For 7 films that contain silicon, band gap and ionisation energy were calculated with r2SCAN+D4 in the unnamed code. The table sums up what came out.

```json
[
  {"crystal": "Sr3SiO(001)", "crystal structure": "Pnma", "film": "7.0 Å", "band gap (eV)": 0.318, "ionisation energy (eV)": 1.99},
  {"crystal": "CdSiBi2(110)", "crystal structure": "I-42d", "film": "11.5 Å", "band gap (eV)": 0.270, "ionisation energy (eV)": 4.41},
  {"crystal": "Cu2SiS3(110)", "crystal structure": "Cmc2_1", "film": "5.4 Å", "band gap (eV)": 0.950, "ionisation energy (eV)": 5.50},
  {"crystal": "Si3N4(0001)", "crystal structure": "P6_3/m", "film": "7.3 Å", "band gap (eV)": 2.409, "ionisation energy (eV)": 5.95},
  {"crystal": "Al2Ga2SiO8(001)", "crystal structure": "C2/m", "film": "7.5 Å", "band gap (eV)": 2.252, "ionisation energy (eV)": 6.86},
  {"crystal": "ThSiO4(110)", "crystal structure": "I4_1/amd", "film": "10.1 Å", "band gap (eV)": 4.745, "ionisation energy (eV)": 7.27},
  {"crystal": "SiO2(101)", "crystal structure": "P4_12_12", "film": "4.1 Å", "band gap (eV)": 6.465, "ionisation energy (eV)": 8.71}
]
```

Sorting by ionisation energy mostly sorts by band gap as well: crystals with a higher ionisation energy generally show a larger band gap. The trend breaks for CdSiBi2(110) and Sr3SiO(001). With 4.41 eV against 1.99 eV, the ionisation energy of CdSiBi2(110) is higher, while its band gap of 0.270 eV is smaller than the 0.318 eV of Sr3SiO(001).

Of all the crystals listed, SiO2(101) has the largest band gap (6.465 eV) and CdSiBi2(110) the smallest (0.270 eV). For band gap, the mean is 3.445 eV across the 4 crystals that contain oxygen and 1.210 eV across the others.